The table below lists the formation energy, lattice parameter a and lattice parameter b of 7 crystals of space group C222 that contain iridium, all calculated with PBE in VASP.

```
crystal      formation energy (eV/atom)  a (Å)  b (Å)
Hf2CoIr3Si4                     -0.8184   5.55  9.780
Al8Cu2PtIr                      -0.4390   4.99  8.672
Al8Cu3Ir                        -0.2948   4.92  8.546
Al8NiAgIr2                      -0.4181   5.25  8.523
Al8NiCuIr2                      -0.4930   5.09  8.488
Al8NiRhIr2                      -0.5981   5.42  8.389
Al8CoNiIr2                      -0.5346   5.27  8.359
```

Of all entries, Hf2CoIr3Si4 shows the largest lattice parameter a (5.55 Å). At the other end stands Al8Cu3Ir, with 4.92 Å. The lattice parameters a and formation energies broadly run against each other: where the lattice parameter a is larger, the formation energy is mostly lower.

Al8NiAgIr2 and Al8Cu2PtIr run counter to this tendency. Al8NiAgIr2 has the larger lattice parameter a of the two, 5.25 Å against 4.99 Å, but a higher formation energy, -0.4181 eV/atom against -0.4390 eV/atom. Of the crystals in the table, 3 contain copper. Their mean lattice parameter a is 5.00 Å, while that of the rest is 5.37 Å.